This table contains 6 point defects in crystals that contain antimony and their gap between filled and empty levels and maximum atomic spin moment, each calculated with LDA in VASP 6.6.1.

| crystal | crystal structure | defect | gap between filled and empty levels (eV) | max. spin moment of an atom (μB) |
|---|---|---|---|---|
| Li2TaSbO6 | R3 | Li vacancy (site 1 of 2), cell of 39 atoms | 0.000 | 0.12 |
| BiSbTeSe2 | – | Bi-on-Te antisite (next to 4 Bi and 2 Sb), sheet, cell of 20 atoms | 0.053 | 0.19 |
| Ag3SbS3 | R3c | Ti-doped, cell of 28 atoms | 0.098 | 0.56 |
| TaSbO5 | Pm | H interstitial, cell of 29 atoms | 0.812 | 0.34 |
| Al4SbAs2P | R3m | As-on-Al antisite (next to 1 As and 3 Sb), cell of 32 atoms | 0.000 | 0.01 |
| GaSb | zinc blende | 12.5% Ta | 0.000 | 0.00 |

The gap between filled and empty levels and the maximum atomic spin moment generally rise together across the table. The tendency does not hold for the H interstitial in TaSbO5 and Ti-doped Ag3SbS3. Although the H interstitial in TaSbO5 has the larger gap between filled and empty levels, 0.812 eV compared with 0.098 eV, its maximum atomic spin moment of 0.34 μB is smaller than the 0.56 μB of Ti-doped Ag3SbS3.